## Calculated Debye temperature and elastic constant C11 for crystals of space group R-3m

For 8 crystals of space group R-3m, Debye temperature and elastic constant C11 were calculated with PET-MAD-S 1.6 in UPET 0.3.1 and are given in the table.

| crystal | elastic Debye temperature (K) | C11 (GPa) |
|---|---|---|
| KYS2 | 355.6 | 98.08 |
| Ta4NbC5 | 478.0 | 421.30 |
| LiYS2 | 378.6 | 119.30 |
| NaYS2 | 378.6 | 113.34 |
| Hf8C5 | 407.6 | 322.33 |
| Ra2SrP2O8 | 261.1 | 99.85 |
| TaNbSi2 | 368.4 | 241.69 |
| Pb5Te2S3 | 189.7 | 79.57 |

The highest elastic constant C11 was found for Ta4NbC5, at 421.30 GPa. The lowest elastic constant C11 was that of Pb5Te2S3, at 79.57 GPa. On the whole, a higher elastic constant C11 went with a higher Debye temperature in this table. TaNbSi2 and NaYS2 did not fit the tendency. TaNbSi2 had the higher elastic constant C11, 241.69 GPa against 113.34 GPa, and still the lower Debye temperature, 368.4 K against 378.6 K.